Point defects in crystals that contain germanium compared by outward shift of the neighbours, defect formation energy and maximum shift of a host atom

Here we compare 9 point defects in crystals that contain germanium by their outward shift of the neighbours, defect formation energy and maximum shift of a host atom. The values are not measured but calculated, with PET-OMat-S in UPET.

```
crystal,crystal structure,defect,mean outward shift of neighbours (Å),defect formation energy (eV),max. shift of a host atom (Å)
Si2Ge3SnN8,Imm2,"Si vacancy, cell of 27 atoms",0.44,8.19,0.753
Si3Ge,P3m1,"Ge vacancy, cell of 35 atoms",-0.29,3.45,0.360
GeSiC2,R3m,"Si-on-C antisite (site 2 of 2), cell of 28 atoms",0.26,1.30,0.277
Si3GeSn2N8,Pm,"N vacancy (site 3 of 8), cell of 27 atoms",0.04,2.97,0.236
BeGeAs2,P3m1,"Be vacancy, cell of 35 atoms",0.01,2.10,0.208
Si5GeSn2,Amm2,"Sn-on-Ge antisite, cell of 32 atoms",0.14,0.53,0.143
Si5GeN8,Pm,"Ge-on-Si antisite (site 4 of 5), cell of 28 atoms",0.08,2.50,0.089
Mn2CoGe,F-43m,"Mn-on-Ge antisite, cell of 32 atoms",-0.04,0.84,0.064
SiGe2Pb,P3m1,"Si-on-Ge antisite (next to 1 Pb and 3 Si), cell of 32 atoms",-0.05,0.26,0.062
```

Looking down the column for maximum shift of a host atom, we find the largest value for the Si vacancy in Si2Ge3SnN8 (0.753 Å) and the smallest for the Si-on-Ge antisite in SiGe2Pb (0.062 Å). On the whole, the maximum shift of a host atom is larger where the defect formation energy is higher, though the tendency is not without exceptions. The tendency has exceptions. One is the Ge-on-Si antisite in Si5GeN8, which has a higher defect formation energy than the Si-on-C antisite in GeSiC2 (2.50 eV against 1.30 eV) but a maximum shift of a host atom of 0.089 Å, smaller than the 0.277 Å of the Si-on-C antisite in GeSiC2. If we separate the 3 crystals that contain tin from the rest, we find a mean maximum shift of a host atom of 0.377 Å for them and of 0.177 Å for the others.

All defects considered here are neutral. Their energies are given for atoms exchanged with the pure elements.